### Computed density, mean nearest-neighbour distance and lattice parameter c for crystals of space group C222 that contain oxygen

We calculate the density, mean nearest-neighbour distance and lattice parameter c of 13 crystals of space group C222 that contain oxygen with PET-MAD-S 1.6, using UPET, and collect the values in the table below.

| crystal | density (g/cm³) | mean nearest-neighbour distance (Å) | c (Å) |
|---|---|---|---|
| ZrHfW2O8 | 8.266 | 2.016 | 5.6699 |
| Hf3NbO8 | 7.541 | 2.047 | 5.6391 |
| HfSn3O8 | 6.663 | 2.058 | 5.6540 |
| MgZn3Cd2O6 | 5.707 | 2.011 | 4.7066 |
| ZrHfTi2O8 | 5.343 | 1.982 | 5.5217 |
| HfTi3O8 | 5.179 | 1.942 | 5.4306 |
| Ti3SiO8 | 3.916 | 1.842 | 5.2421 |
| HfSi2O6 | 3.621 | 1.649 | 5.9667 |
| HfTi2O6 | 3.216 | 1.821 | 6.4177 |
| Si2SnO6 | 3.090 | 1.646 | 5.8672 |
| Si2GeO6 | 2.857 | 1.623 | 5.6485 |
| ZrSi2O6 | 2.639 | 1.652 | 5.9922 |
| TiSi2O6 | 2.368 | 1.635 | 5.7988 |

The largest mean nearest-neighbour distance belongs to HfSn3O8 (2.058 Å), the smallest to Si2GeO6 (1.623 Å). Where the mean nearest-neighbour distance is larger, the density is mostly higher too. Counter to this tendency, the density of HfSn3O8 (6.663 g/cm³) is lower than that of ZrHfW2O8 (8.266 g/cm³), even though the mean nearest-neighbour distance of HfSn3O8 is larger (2.058 Å vs 2.016 Å). A close match in mean nearest-neighbour distance (2.016 Å for ZrHfW2O8, 2.011 Å for MgZn3Cd2O6) comes with a clear difference in density (8.266 g/cm³ for ZrHfW2O8, 5.707 g/cm³ for MgZn3Cd2O6).